**Computed surface energy, ionisation energy, electron affinity and minimum direct gap in films that contain gallium**

The table lists 11 films that contain gallium with their surface energy, ionisation energy, electron affinity and minimum direct gap, all calculated with PBEsol in Quantum ESPRESSO.

\begin{tabular}{lrrrrrr}
\hline
crystal & crystal structure & film & surface energy (J/m²) & ionisation energy (eV) & electron affinity (eV) & minimum direct gap (eV) \\
\hline
ScGaN2(11-20) & R-3m & 6.2 Å & 2.14 & 4.088 & 2.998 & 1.089 \\
GaIn4SbAs4(11-20) & R3m & 6.5 Å & 0.57 & 4.845 & 4.565 & 0.555 \\
AlGa2N3(010) & Immm & 4.2 Å & 1.16 & 4.651 & 3.220 & 1.431 \\
Ga3In2As4P(11-20) & R3m & 4.1 Å & 0.51 & 5.268 & 3.693 & 1.756 \\
AlGa4As5(11-20) & R3m & 6.0 Å & 0.76 & 5.091 & 4.921 & 0.465 \\
Ga3AlN4(010) & Cm & 7.9 Å & 2.01 & 5.821 & 3.864 & 1.957 \\
AlGaO3(0001) & R-3 & 13.3 Å & 1.12 & 6.645 & 2.877 & 3.767 \\
MgGaInO4(11-20) & R3m & 6.7 Å & 1.20 & 6.133 & 4.301 & 1.874 \\
GaTlSe2(100) & I4/mcm & 15.9 Å & 0.20 & 5.551 & 5.014 & 0.536 \\
GaSb(10-10) & wurtzite & 7.5 Å & 0.46 & 4.553 & 4.074 & 0.639 \\
GaP(11-20) & wurtzite & 7.7 Å & 0.78 & 5.552 & 3.887 & 1.819 \\
\hline
\end{tabular}

As a tendency, the crystals with the larger minimum direct gaps are also those with the higher ionisation energies, with some exceptions. Compare ScGaN2(11-20) and AlGa4As5(11-20): the minimum direct gap is 1.089 eV for ScGaN2(11-20) and 0.465 eV for AlGa4As5(11-20), while the ionisation energy is 4.088 eV and 5.091 eV. So here the larger minimum direct gap goes with the lower ionisation energy. The largest minimum direct gap in the set belongs to AlGaO3(0001) at 3.767 eV, the smallest to AlGa4As5(11-20) at 0.465 eV.